The gap between filled and empty levels and maximum atomic spin moment of 8 point defects in crystals that contain sulfur were calculated with LAK in VASP and are listed below. All structures were first relaxed with r2SCAN.

```
crystal	crystal structure	defect	gap between filled and empty levels (eV)	max. spin moment of an atom (μB)
MgCdS2O8	Amm2	12.5% N	1.531	0.58
W2Mo2Se3S5	–	11.1% I, sheet	0.662	0.78
PbSb2S3O3	Cm	Sn-doped, cell of 27 atoms	0.646	0.30
SnS2	I-42d	Sb-doped, cell of 30 atoms	0.619	0.14
Mg2SeS	R3m	Mg vacancy (next to 3 S and 1 Se), cell of 31 atoms	0.406	0.39
VAg3Se3S	R3m	Cl-doped, cell of 32 atoms	0.000	1.31
BiSbS3	–	Pb-doped, sheet, cell of 20 atoms	0.000	0.14
MgCr2S4	spinel	25% Pd	0.000	3.01
```

Maximum atomic spin moment and gap between filled and empty levels appear unrelated in these data.